For 8 crystals of space group Pmm2, we calculated the density of states near the Fermi level and Fermi velocity with r2SCAN as implemented in GPAW 26.7.0. The calculations used structures that had previously been relaxed with PBE. The mean atomic mass follows from the formula alone and does not come from the calculations.

```json
[
  {"crystal": "ZrTaSi2", "DOS within 0.2 eV of the Fermi level (states/eV per atom)": 0.5, "mean atomic mass (u)": 82.09, "mean Fermi velocity (×10⁵ m/s)": 6.12},
  {"crystal": "Al2CoNi", "DOS within 0.2 eV of the Fermi level (states/eV per atom)": 0.5, "mean atomic mass (u)": 42.90, "mean Fermi velocity (×10⁵ m/s)": 3.49},
  {"crystal": "TiVGe2", "DOS within 0.2 eV of the Fermi level (states/eV per atom)": 0.6, "mean atomic mass (u)": 61.02, "mean Fermi velocity (×10⁵ m/s)": 4.39},
  {"crystal": "GeSn2C", "DOS within 0.2 eV of the Fermi level (states/eV per atom)": 0.4, "mean atomic mass (u)": 80.52, "mean Fermi velocity (×10⁵ m/s)": 6.60},
  {"crystal": "BP2N", "DOS within 0.2 eV of the Fermi level (states/eV per atom)": 0.2, "mean atomic mass (u)": 21.69, "mean Fermi velocity (×10⁵ m/s)": 6.67},
  {"crystal": "TiTaSi2", "DOS within 0.2 eV of the Fermi level (states/eV per atom)": 0.5, "mean atomic mass (u)": 71.25, "mean Fermi velocity (×10⁵ m/s)": 5.31},
  {"crystal": "VNi2Si", "DOS within 0.2 eV of the Fermi level (states/eV per atom)": 0.7, "mean atomic mass (u)": 49.10, "mean Fermi velocity (×10⁵ m/s)": 2.84},
  {"crystal": "ZrSbS2", "DOS within 0.2 eV of the Fermi level (states/eV per atom)": 0.5, "mean atomic mass (u)": 69.28, "mean Fermi velocity (×10⁵ m/s)": 3.96}
]
```

- A higher density of states near the Fermi level generally goes with a lower Fermi velocity, although not in every case.
- A departure from this pattern appears for TiVGe2 and Al2CoNi. The density of states near the Fermi level is higher for TiVGe2 (0.6 states/eV per atom) than for Al2CoNi (0.5 states/eV per atom), yet the Fermi velocity is higher for TiVGe2 (4.39 ×10⁵ m/s) than for Al2CoNi (3.49 ×10⁵ m/s).
- The highest Fermi velocity in the table belongs to BP2N, at 6.67 ×10⁵ m/s, and the lowest Fermi velocity to VNi2Si, at 2.84 ×10⁵ m/s.